### Computed effective electron mass and band gap of selected crystals of space group Cm

The table lists the effective electron mass and band gap of 11 crystals of space group Cm, as calculated at the PBE level with CP2K. The calculations were based on structures relaxed in advance with r2SCAN. Unlike the other quantities, the mean atomic mass follows from the composition alone and was not obtained from the calculations.

| crystal | electron mass (mₑ) | mean atomic mass (u) | band gap (eV) |
|---|---|---|---|
| YAl4InN6 | 0.302 | 33.0 | 2.403 |
| Y2TiSiO7 | 2.808 | 33.3 | 4.311 |
| Y2SiGeO7 | 0.484 | 35.5 | 4.573 |
| Y2ZrSiO7 | 0.506 | 37.2 | 4.709 |
| Al2Ga3InN6 | 0.200 | 38.5 | 1.860 |
| Y2SiSnO7 | 0.526 | 39.7 | 3.855 |
| In2SiGeO7 | 0.299 | 40.2 | 2.459 |
| Mg2ZnCd3O6 | 0.149 | 45.6 | 0.609 |
| NaLaZrHfO6 | 0.896 | 52.8 | 3.835 |
| GaB5Sb2As4 | 0.382 | 55.6 | 0.381 |
| Al3Ga3Sb4As2 | 0.100 | 77.2 | 0.427 |

Crystals with a larger band gap tend to have a larger effective electron mass as well. Y2SiGeO7 goes against this: its band gap is larger than that of NaLaZrHfO6 (4.573 eV against 3.835 eV), yet its effective electron mass is smaller (0.484 mₑ against 0.896 mₑ). Among the crystals listed, the band gap is largest for Y2ZrSiO7, at 4.709 eV, and smallest for GaB5Sb2As4, at 0.381 eV. Averaged over the 3 crystals that contain gallium, the band gap is 0.889 eV. For the remaining crystals, the average is 3.344 eV. The band gaps from PBE are in most cases smaller than those found by measurement.